Density and mean nearest-neighbour distance for a set of crystals that contain molybdenum

In the table below, 17 crystals that contain molybdenum are listed together with their density and mean nearest-neighbour distance, which were calculated with LDA using SIESTA. The mean atomic mass is included for reference. It is obtained from the formula, not from the calculations.

| crystal | structure | density (g/cm³) | mean nearest-neighbour distance (Å) | mean atomic mass (u) |
|---|---|---|---|---|
| WMoO6 | P4mm | 5.7 | 1.8182 | 46.97 |
| Nb2MoCN2 | P-6m2 | 8.5 | 2.1789 | 53.63 |
| Mo2TeSeS2 | P3m1 | 6.6 | 2.4755 | 77.10 |
| Ta2Co9Mo | R3m | 12.3 | 2.4313 | 82.35 |
| MoSe3 | Cmcm | 5.9 | 2.3913 | 83.22 |
| HfW3Mo2N6 | C2/m | 13.9 | 2.1547 | 83.83 |
| NbMoSe4 | P-6m2 | 6.9 | 2.5593 | 84.12 |
| ReMo3Te3S5 | Pm | 7.2 | 2.4724 | 84.76 |
| MoSnSe4 | P2/m | 6.5 | 2.5622 | 88.42 |
| Mo4Te4SeS3 | Pm | 6.9 | 2.5098 | 89.11 |
| Nb2WMoSe8 | Imm2 | 7.4 | 2.5601 | 91.45 |
| RuMo | R-3m | 11.5 | 2.7161 | 98.51 |
| TaCo2Mo | Cmmm | 12.9 | 2.6006 | 98.69 |
| AgMo | WC type | 10.9 | 2.7244 | 101.91 |
| IrMoGe2 | P2_1 | 12.2 | 2.4704 | 108.36 |
| TaAlW5Mo | R3m | 16.4 | 2.6857 | 152.89 |
| TaNbW5Mo | R3m | 17.0 | 2.7088 | 161.13 |

For most entries, a larger mean nearest-neighbour distance is accompanied by a higher mean atomic mass. MoSnSe4 and IrMoGe2 run against this tendency. Although MoSnSe4 has the larger mean nearest-neighbour distance (2.5622 Å, compared with 2.4704 Å for IrMoGe2), its mean atomic mass of 88.42 u is lower than the 108.36 u of IrMoGe2. The largest mean nearest-neighbour distance in the table is found for AgMo (2.7244 Å), the smallest for WMoO6 (1.8182 Å).